Calculated density and volume per atom of crystals that contain copper

This table collects calculated density and volume per atom for 12 crystals that contain copper, obtained with PBE as implemented in VASP. Mean atomic masses were obtained from the formulas, not from the calculations.

| crystal | structure | density (g/cm³) | mean atomic mass (u) | volume per atom (Å³) |
|---|---|---|---|---|
| CuH3 | ReO3 type | 3.29 | 16.6 | 8.40 |
| Ni4Cu | I4/m | 8.94 | 59.7 | 11.08 |
| In2CuO4 | I4/mmm | 7.08 | 51.0 | 11.97 |
| ZnCu3 | Pm-3n | 8.28 | 64.0 | 12.84 |
| Cu2Rh | P6/mmm | 9.85 | 76.7 | 12.92 |
| Cu3Pt | Cu3Au type | 12.37 | 96.4 | 12.95 |
| CuW2 | C2/m | 16.04 | 143.7 | 14.88 |
| Mg6CuC | Amm2 | 2.54 | 27.7 | 18.06 |
| Cu2ZnSnS4 | I-42m | 4.46 | 54.9 | 20.43 |
| Na16Cu | Amm2 | 1.18 | 25.4 | 35.62 |
| Na4Cu | P6mm | 1.36 | 31.1 | 37.91 |
| K4CuPb | F-43m | 2.80 | 71.2 | 42.23 |

Where the density is higher, the mean atomic mass is in most cases higher too. This does not hold for CuH3 and Na4Cu. The density of CuH3 is higher (3.29 g/cm³ against 1.36 g/cm³), while its mean atomic mass is lower (16.6 u against 31.1 u). More room per atom explains the result: Na4Cu has 37.91 Å³ per atom and CuH3 only 8.40 Å³, so Na4Cu is the less dense crystal despite its heavier atoms. Among these crystals, the highest density belongs to CuW2, at 16.04 g/cm³, and the lowest to Na16Cu, at 1.18 g/cm³.

Slightly too low densities are typical of PBE, since it usually gives volumes slightly larger than measured.